## Computed formation energy and density of states near the Fermi level for a set of crystals that contain tungsten

Calculations with PBEsol in VASP 6.6.1 provide the formation energy and density of states near the Fermi level of 8 crystals that contain tungsten, which are set out in the table below. The column of mean atomic masses stands apart from the rest, as these values follow from the formula rather than from the calculations. Whether all of these crystals can be prepared is not something these calculations reveal, and several of them exist so far only on paper.

```
crystal    structure  formation energy (eV/atom)  DOS within 0.2 eV of the Fermi level (states/eV per atom)  mean atomic mass (u)
NiCu2WO6          R3                     −1.1733                                                        0.4                  46.6
NbWSiC           R3m                     −0.2219                                                        0.8                  79.2
TiCuIrW         P4mm                     −0.0935                                                        0.8                 121.9
ZrWMoN3         Imm2                     −0.6587                                                        0.5                  68.8
IrWO4           Cmmm                     −1.4494                                                        0.3                  73.3
HfFe2W        P4/mmm                     −0.0800                                                        0.8                 118.5
TaNbW2Mo4       R-3m                     −0.1249                                                        0.5                 128.2
W2MoSi5Ge         Cm                     −0.4196                                                        0.1                  75.2
```

- The density of states near the Fermi level and the formation energy broadly move together in this set, so that crystals with a higher density of states near the Fermi level mostly show a higher formation energy as well.
- The comparison between NiCu2WO6 and W2MoSi5Ge does not fit this picture. The density of states near the Fermi level of NiCu2WO6 is 0.4 states/eV per atom, higher than the 0.1 states/eV per atom of W2MoSi5Ge, but the formation energy of NiCu2WO6 is lower, at −1.1733 eV/atom compared with −0.4196 eV/atom.
- Averaging the density of states near the Fermi level separately gives 0.4 states/eV per atom for the 3 crystals that contain molybdenum and 0.6 states/eV per atom for the rest of the table.